Calculations with LDA in GPAW 26.7.0 give the mean nearest-neighbour distance, density and band gap shown here. The set holds 13 crystals that contain oxygen. The calculations do not give the mean atomic mass. It follows directly from the formula.

```json
[
  {"crystal": "LuScAl2O6", "structure": "I-42m", "mean nearest-neighbour distance (Å)": 1.9134, "density (g/cm³)": 6.59, "band gap (eV)": 3.0, "mean atomic mass (u)": 37.0},
  {"crystal": "NaMoO3", "structure": "cubic perovskite", "mean nearest-neighbour distance (Å)": 2.0653, "density (g/cm³)": 4.99, "band gap (eV)": 0.0, "mean atomic mass (u)": 33.4},
  {"crystal": "ZnHgO2", "structure": "R3m", "mean nearest-neighbour distance (Å)": 1.9742, "density (g/cm³)": 9.14, "band gap (eV)": 0.0, "mean atomic mass (u)": 74.5},
  {"crystal": "CaWO4", "structure": "I4_1/a", "mean nearest-neighbour distance (Å)": 1.8735, "density (g/cm³)": 6.54, "band gap (eV)": 4.2, "mean atomic mass (u)": 48.0},
  {"crystal": "SrHfO3", "structure": "R3m", "mean nearest-neighbour distance (Å)": 2.1519, "density (g/cm³)": 7.72, "band gap (eV)": 3.8, "mean atomic mass (u)": 62.8},
  {"crystal": "VMnO4", "structure": "Cmcm", "mean nearest-neighbour distance (Å)": 1.7270, "density (g/cm³)": 4.51, "band gap (eV)": 0.0, "mean atomic mass (u)": 28.3},
  {"crystal": "CaTiSO2", "structure": "P4/mmm", "mean nearest-neighbour distance (Å)": 2.1705, "density (g/cm³)": 3.58, "band gap (eV)": 0.8, "mean atomic mass (u)": 30.4},
  {"crystal": "Y2MnNiO6", "structure": "P-6m2", "mean nearest-neighbour distance (Å)": 1.9253, "density (g/cm³)": 5.55, "band gap (eV)": 0.0, "mean atomic mass (u)": 38.7},
  {"crystal": "SrTaO3", "structure": "cubic perovskite", "mean nearest-neighbour distance (Å)": 2.1550, "density (g/cm³)": 8.34, "band gap (eV)": 0.0, "mean atomic mass (u)": 63.3},
  {"crystal": "Ba2HfGeO6", "structure": "P4/mmm", "mean nearest-neighbour distance (Å)": 2.1195, "density (g/cm³)": 7.99, "band gap (eV)": 1.7, "mean atomic mass (u)": 62.2},
  {"crystal": "ZrGeO4", "structure": "I4_1/a", "mean nearest-neighbour distance (Å)": 1.8348, "density (g/cm³)": 6.23, "band gap (eV)": 3.9, "mean atomic mass (u)": 38.0},
  {"crystal": "CO2", "structure": "P4_12_12", "mean nearest-neighbour distance (Å)": 1.3633, "density (g/cm³)": 3.35, "band gap (eV)": 6.5, "mean atomic mass (u)": 14.7},
  {"crystal": "AlSiGeO6", "structure": "P2", "mean nearest-neighbour distance (Å)": 1.6626, "density (g/cm³)": 2.61, "band gap (eV)": 0.0, "mean atomic mass (u)": 24.9}
]
```

Knowing the band gap of a crystal here does not help predict its mean nearest-neighbour distance.